### Poisson's ratio, Debye temperature and elastic constant C44 for crystals that contain aluminium

For each of 14 crystals that contain aluminium, the file records the Poisson's ratio, Debye temperature and elastic constant C44 as calculated with PET-OMat-S using UPET.

| crystal | Poisson's ratio | elastic Debye temperature (K) | C44 (GPa) |
|---|---|---|---|
| AlAgRhRu (F-43m) | 0.37 | 312.4 | 88 |
| Al2Cu2Ag (R3m) | 0.37 | 295.5 | 30 |
| Ti4Al3CoCu8 (P4/mmm) | 0.36 | 340.5 | 93 |
| Al3CoNiAg (P3m1) | 0.34 | 390.8 | 48 |
| Ti3Al2W3 (R32) | 0.32 | 345.4 | 82 |
| Al3InNi4 (Im-3m) | 0.32 | 421.7 | 103 |
| AlGaAu2O4 (R-3m) | 0.32 | 375.6 | 34 |
| Ta2Al5Rh (P4/mmm) | 0.30 | 376.9 | 68 |
| Al2RhIr (P4/mmm) | 0.30 | 419.9 | 116 |
| Al3CoNiCu (P4mm) | 0.29 | 496.1 | 113 |
| AlIn2Sb2As (P3m1) | 0.29 | 218.6 | 19 |
| Al2CuAsTe2 (I-4m2) | 0.29 | 272.4 | 37 |
| ZnAl2O4 (spinel) | 0.27 | 752.4 | 138 |
| MnCr3AlGa (P4mm) | 0.24 | 538.4 | 103 |

In most cases, the entries with a higher Debye temperature are also those with a higher elastic constant C44. Al3CoNiAg and Ti4Al3CoCu8 go against this tendency. The Debye temperature of Al3CoNiAg is higher (390.8 K compared with 340.5 K), but its elastic constant C44, at 48 GPa, is lower than the 93 GPa of Ti4Al3CoCu8. ZnAl2O4 has the highest elastic constant C44 of all entries, at 138 GPa. At the other end is AlIn2Sb2As, with 19 GPa.